# Minimum direct gaps for a set of crystals of four elements

Calculations with G0W0@r2SCAN in VASP were carried out for 10 crystals of four elements, and the resulting minimum direct gaps are collected in the table. The crystal structures had been relaxed beforehand with PBEsol, a different method from the one used here. The column with the mean atomic mass is derived from the formula, not from the calculated results.

| crystal | structure | minimum direct gap (eV) | mean atomic mass (u) |
|---|---|---|---|
| Ba2ZrTiO6 | Fm-3m | 4.00 | 51 |
| Be2Cd3Se4S | I-4m2 | 2.18 | 70 |
| Ca2Zr2S3O3 | Fmm2 | 2.83 | 41 |
| SnPb3Te2Se2 | R3m | 0.57 | 144 |
| Ba2TiSnO6 | Fm-3m | 4.88 | 54 |
| Ca2Ti2S3O3 | Fmm2 | 1.84 | 32 |
| ZnCdTeSe | P3m1 | 1.84 | 96 |
| In2Ag2Te3S | C2 | 0.95 | 108 |
| ZnPb3Te2Se2 | R3m | 1.04 | 138 |
| Ba2HfTiO6 | Fm-3m | 4.17 | 60 |

The smallest minimum direct gap is obtained for SnPb3Te2Se2 (0.57 eV) and the largest minimum direct gap for Ba2TiSnO6 (4.88 eV). Where a crystal has a larger minimum direct gap than another, its mean atomic mass is in most cases lower. A counterexample is given by Ba2HfTiO6 and Ca2Ti2S3O3. Although Ba2HfTiO6 has the larger minimum direct gap (4.17 eV against 1.84 eV), a higher mean atomic mass is obtained for it (60 u against 32 u).